The table lists the lattice parameter a, longitudinal speed of sound and elastic constant C44 of 6 crystals with the half-Heusler structure that contain lead, which we calculate with PBEsol in VASP.

| crystal | a (Å) | longitudinal speed of sound (km/s) | C44 (GPa) |
|---|---|---|---|
| YCdPb | 6.9415 | 2.73 | 7.8 |
| YAuPb | 6.7357 | 3.51 | 41.9 |
| HfPdPb | 6.3613 | 3.95 | 60.6 |
| NbRhPb | 6.2094 | 4.58 | 54.1 |
| YZnPb | 6.6436 | 3.12 | 11.8 |
| CdPtPb | 6.5095 | 3.07 | 21.1 |

In most cases, a higher longitudinal speed of sound goes with a higher elastic constant C44. The tendency does not hold for NbRhPb and HfPdPb. Although NbRhPb has the higher longitudinal speed of sound of the two, 4.58 km/s against 3.95 km/s, its elastic constant C44 of 54.1 GPa is lower than the 60.6 GPa of HfPdPb.